The table below gives the density of states near the Fermi level and work function of 13 films that contain silicon. All values were obtained from MS2 calculations carried out in GPAW. Structural relaxation had been performed separately, using PBEsol, before the properties were calculated.

```
crystal              crystal structure                     film  DOS within 0.2 eV of the Fermi level (states/eV per atom)  work function (eV)
TiTaSi2(11-20)                   P-6m2                    5.8 Å                                                      0.725                3.49
TaSi2(0001)                     P6_422                   10.9 Å                                                      0.686                4.22
TaWSi3Ge(010)                     Amm2                    6.9 Å                                                      0.667                4.33
TiSiGe(010)                       Fdd2                   10.8 Å                                                      0.622                3.97
Ta3Si2Ge4(001)                      C2                   13.4 Å                                                      0.613                4.36
VCoSi(100)                        Pnma                   11.8 Å                                                      0.578                4.80
TiSi2(001)                        Fddd                   10.6 Å                                                      0.534                3.71
Ca3Al5Cd2Si5(11-20)                  –  10 Å, Cd at the surface                                                      0.469                4.78
CaAlSi(11-20)                        –  10 Å, Ca at the surface                                                      0.407                4.29
PdPtSiGe(010)                   Pmc2_1                   18.3 Å                                                      0.341                4.27
HfSi(10-10)                  NiAs type                   15.9 Å                                                      0.237                4.45
Si4GeC(11-20)                     P3m1                    7.2 Å                                                      0.176                4.89
SiP2(001)                         Pa-3                    8.5 Å                                                      0.036                5.07
```

The largest work function in the table is that of SiP2(001) (5.07 eV), and the smallest is that of TiTaSi2(11-20) (3.49 eV). In general, the density of states near the Fermi level tends to be lower where the work function is larger. TaWSi3Ge(010) and TiSi2(001) depart from this pattern: with 4.33 eV against 3.71 eV, TaWSi3Ge(010) has the larger work function, yet its density of states near the Fermi level of 0.667 states/eV per atom is higher than the 0.534 states/eV per atom found for TiSi2(001). VCoSi(100) also departs from the trend when compared with PdPtSiGe(010), as it combines a larger work function (4.80 eV versus 4.27 eV) with a higher density of states near the Fermi level (0.578 states/eV per atom versus 0.341 states/eV per atom). TaSi2(0001) and PdPtSiGe(010) are almost indistinguishable in work function (4.22 eV against 4.27 eV), yet their density of states near the Fermi level differs substantially, being 0.686 states/eV per atom for TaSi2(0001) and 0.341 states/eV per atom for PdPtSiGe(010). Averaged over the 3 crystals that contain titanium, the work function is 3.72 eV. For the other crystals the mean is 4.55 eV.